**Crystals that contain silicon compared by minimum optical phonon frequency and volume per atom**

The table lists the minimum optical phonon frequency and volume per atom of 9 crystals that contain silicon, all calculated with PBEsol in the unnamed plane-wave code.

| crystal | structure | min. optical phonon at Γ (cm⁻¹) | volume per atom (Å³) |
|---|---|---|---|
| Si2Ge | P3m1 | 71.84 | 20.8 |
| Si3N4 | Fd-3m | 309.18 | 8.3 |
| SiGeO4 | I-4 | 145.82 | 15.4 |
| Si5Sn3 | Amm2 | 15.81 | 24.9 |
| Zr4SiC3 | P6_3/mmc | 56.10 | 14.3 |
| SiSnC8 | Cm | 162.19 | 8.1 |
| Si3Ge4Sn | I-42m | 75.36 | 22.8 |
| YMnSi | P4/nmm | 129.67 | 17.7 |
| HfSiO4 | F-43m | 49.37 | 23.0 |

Si3N4 has the highest minimum optical phonon frequency in the table, 309.18 cm⁻¹, while Si5Sn3 has the lowest, 15.81 cm⁻¹. Crystals with a larger volume per atom tend to have a lower minimum optical phonon frequency, though not in every case. Take Si3Ge4Sn and Zr4SiC3: the volume per atom is larger for Si3Ge4Sn (22.8 Å³ against 14.3 Å³), but the minimum optical phonon frequency is higher (75.36 cm⁻¹ against 56.10 cm⁻¹).